# Calculated band gaps for crystals that contain selenium

This table collects calculated band gaps for 8 crystals that contain selenium. The calculations used SCAN and were carried out in GPAW. The crystal structures were relaxed with LDA before these calculations. No calculation is needed for the mean atomic mass, which is fixed by the formula.

| crystal | structure | band gap (eV) | mean atomic mass (u) |
|---|---|---|---|
| TlSe | I4/mcm | 0.000 | 142 |
| Hg4TeSe2S | Amm2 | 0.000 | 140 |
| Cd3Te2Se | P3m1 | 0.676 | 112 |
| Cd2TeSe | P3m1 | 0.615 | 108 |
| Cd2TeSe | P-4m2 | 0.885 | 108 |
| ZrTiSe4 | P-4m2 | 0.245 | 76 |
| Zn4TeSe2S | Amm2 | 1.140 | 72 |
| ScAlGa2Se6 | R3 | 1.055 | 69 |

Ranked by mean atomic mass, the crystals largely fall in the reverse order in band gap, but the match is not exact. The tendency does not hold for Cd3Te2Se and ZrTiSe4. Although Cd3Te2Se has a higher mean atomic mass (112 u against 76 u), its band gap is larger (0.676 eV against 0.245 eV). Some of these crystals exist only on paper. Calculations of this kind do not tell whether all of them can be made.